Calculated density and mean nearest-neighbour distance for crystals that contain oxygen

Calculations with PET-OMat-S in UPET gave the density and mean nearest-neighbour distance for 10 crystals that contain oxygen, which are tabulated below. It should be kept in mind that such calculations did not determine whether each of these crystals can be made, as some are purely hypothetical.

<table>
<tr><th>crystal</th><th>structure</th><th>density (g/cm³)</th><th>mean nearest-neighbour distance (Å)</th></tr>
<tr><td>HfTi2MoO8</td><td>Cmm2</td><td>5.98</td><td>1.983</td></tr>
<tr><td>GeO2</td><td>Fd-3m</td><td>2.73</td><td>1.729</td></tr>
<tr><td>AlGa3O6</td><td>Cm</td><td>5.21</td><td>1.878</td></tr>
<tr><td>FeNiO2</td><td>Fd-3m</td><td>6.08</td><td>2.141</td></tr>
<tr><td>Li2TiMoO6</td><td>Pmm2</td><td>3.38</td><td>1.820</td></tr>
<tr><td>IrO2</td><td>rutile</td><td>11.31</td><td>1.976</td></tr>
<tr><td>Li2PtP2O7</td><td>Imma</td><td>4.07</td><td>1.654</td></tr>
<tr><td>Sc2AsPO8</td><td>I-4m2</td><td>3.92</td><td>1.726</td></tr>
<tr><td>YVO3</td><td>cubic perovskite</td><td>5.30</td><td>2.106</td></tr>
<tr><td>Ba3Zr2O7</td><td>I4/mmm</td><td>5.93</td><td>2.283</td></tr>
</table>

Across the table, the mean nearest-neighbour distance and the density mostly increased together. Against this tendency, the mean nearest-neighbour distance of Ba3Zr2O7 (2.283 Å) exceeded that of IrO2 (1.976 Å), while the density of Ba3Zr2O7, at 5.93 g/cm³, was lower than that of IrO2, at 11.31 g/cm³.